For 7 crystals of space group P4/mmm, Poisson's ratio and transverse speed of sound were computed at the SevenNet-l3i5 level using SevenNet and are summarized in the table.

| crystal | Poisson's ratio | transverse speed of sound (km/s) |
|---|---|---|
| ReMoO6 | 0.28 | 4.35 |
| Ca2Ti2O5 | 0.29 | 4.02 |
| MnCrS2 | 0.30 | 2.82 |
| Ho2ZnPd | 0.39 | 1.42 |
| ZnAlW2 | 0.40 | 1.84 |
| AuPt | 0.40 | 1.43 |
| Ag2ClF | 0.46 | 0.84 |

- The highest Poisson's ratio is found for Ag2ClF, the lowest Poisson's ratio for ReMoO6.
- A higher transverse speed of sound is mostly accompanied by a lower Poisson's ratio.
- Compared with Ho2ZnPd, ZnAlW2 has a higher transverse speed of sound (1.84 km/s against 1.42 km/s), while its Poisson's ratio is higher (0.40 against 0.39).